### Maximum shift of a host atom, defect formation energy and outward shift of the neighbours across point defects in crystals that contain silicon

What the table holds is the maximum shift of a host atom, defect formation energy and outward shift of the neighbours of 14 point defects in crystals that contain silicon, and every value comes from a SevenNet-0 calculation run in SevenNet 0.13.0.

```
crystal,crystal structure,defect,max. shift of a host atom (Å),defect formation energy (eV),mean outward shift of neighbours (Å)
Co3NiSi8,Cmmm,"Si-on-Co antisite (site 1 of 2), cell of 24 atoms",0.131,2.524,0.13
Si3Ge3N8,R3,"Ge-on-Si antisite, cell of 28 atoms",0.108,2.226,0.10
CoNi3Si8,Cmmm,"Si-on-Ni antisite (site 1 of 2), cell of 24 atoms",0.099,2.529,0.10
SiGe3,R-3m,"Ge-on-Si antisite, cell of 72 atoms",0.045,-0.012,0.04
SiGe,Pmma,"Ge-on-Si antisite, −1.2% biaxial strain in the (100) plane, cell of 32 atoms",0.045,0.036,0.04
Ti2Pt2SiGe,P-4m2,"Pt-on-Ti antisite (site 1 of 2), cell of 24 atoms",0.113,2.232,0.03
SnSiO4,P-42_1m,"O vacancy (3-fold site), cell of 23 atoms",0.575,4.201,0.02
NiPtSi2,Pmn2_1,"Si-on-Pt antisite, cell of 32 atoms",0.242,2.036,0.00
Zr2SiGeO8,I-4,"Ge-on-Zr antisite (site 1 of 2), cell of 24 atoms",0.253,7.145,-0.05
Si5Ge,Imm2,"Si-on-Ge antisite, cell of 30 atoms",0.049,0.009,-0.05
Ni3Si,Cu3Au type,"Ni vacancy, cell of 31 atoms",0.094,0.176,-0.05
CoNiSi4,R-3m,"Ni vacancy, cell of 23 atoms",0.123,1.980,-0.09
Si2N2O,Cmc2_1,"O vacancy, cell of 29 atoms",0.282,6.661,-0.27
VCoSi,I-4m2,"V vacancy, −1% biaxial strain in the (001) plane, cell of 23 atoms",0.548,1.448,-0.55
```

Most of the time, the crystal with the higher defect formation energy is also the one with the larger maximum shift of a host atom. One exception is the Si-on-Ni antisite in CoNi3Si8 against the V vacancy in VCoSi: the Si-on-Ni antisite in CoNi3Si8 has the higher defect formation energy (2.529 eV against 1.448 eV), yet its maximum shift of a host atom is smaller, 0.099 Å against 0.548 Å. If we take just the 3 crystals that contain oxygen, their maximum shift of a host atom averages 0.370 Å, against 0.145 Å for the other crystals.

Here we treat the defects as neutral, and the energies assume atoms are exchanged with the pure elements.